## Computed Fermi velocity and density of states at the Fermi level of crystals with the zinc-blende structure

Here are the Fermi velocity and density of states at the Fermi level for 6 crystals with the zinc-blende structure. All values were calculated with PBEsol, using VASP.

\begin{tabular}{lrr}
\hline
crystal & mean Fermi velocity (×10⁵ m/s) & DOS at the Fermi level (states/eV per atom) \\
\hline
NaS & 1.22 & 3.623 \\
WC & 4.67 & 0.493 \\
LuSe & 6.00 & 0.524 \\
TaC & 6.97 & 0.358 \\
HfN & 7.50 & 0.318 \\
PdSi & 9.92 & 0.435 \\
\hline
\end{tabular}

Of all the crystals here, PdSi has the highest Fermi velocity (9.92 ×10⁵ m/s), while NaS has the lowest (1.22 ×10⁵ m/s). There is a general tendency for the Fermi velocity to fall as the density of states at the Fermi level rises, though not in every case. This does not hold for LuSe and WC. Although LuSe has a higher density of states at the Fermi level, 0.524 states/eV per atom against 0.493 states/eV per atom, its Fermi velocity of 6.00 ×10⁵ m/s is higher than the 4.67 ×10⁵ m/s of WC.